Below, 18 crystals that contain zirconium are compared by their elastic constant C13 and formation energy, each calculated with LDA as implemented in VASP.

```
crystal              C13 (GPa)  formation energy (eV/atom)
Ba2ZrPbO6 (P4/mmm)        82.5                       -2.89
ZrHfGe2O8 (I-4m2)        151.0                       -2.99
ZrTiSn2S2O4 (I4mm)        79.2                       -2.19
ZrSeS (P3m1)               9.2                       -1.51
ZrMo2N3 (P6_322)         202.1                       -1.17
ZrGeO4 (I-4m2)           145.3                       -2.84
Ca2ZrTiS2O4 (I4mm)        82.4                       -3.07
Ca2ZrPbO6 (P4/mmm)        78.0                       -2.67
Mg2ZrSnO6 (P4/mmm)        85.8                       -2.36
ZrMoCN (P3m1)            176.5                       -0.93
ZrGe2SnO6 (P4/mmm)        95.7                       -1.87
Ca2ZrSnO6 (P4/mmm)        82.3                       -3.01
ZrTiN2 (P4/mmm)          126.0                       -2.10
Li2ZrMoO6 (R-3)          109.5                       -2.82
Sr2ZrPbO6 (P4/mmm)        78.5                       -2.83
CaZrO3 (P3m1)            103.2                       -3.62
ZrHfNi2Sn2 (R3m)          95.0                       -0.76
Ba3ZrHf2O9 (P4/mmm)       88.8                       -3.79
```

Of all entries, ZrMo2N3 shows the highest elastic constant C13, 202.1 GPa, and ZrSeS the lowest, 9.2 GPa. We find no consistent pattern linking the formation energy to the elastic constant C13 in this table. When a single element is replaced by the next heavier member of its group, the elastic constant C13 increases each time (Ca2ZrPbO6 78.0 GPa, Sr2ZrPbO6 78.5 GPa, Ba2ZrPbO6 82.5 GPa).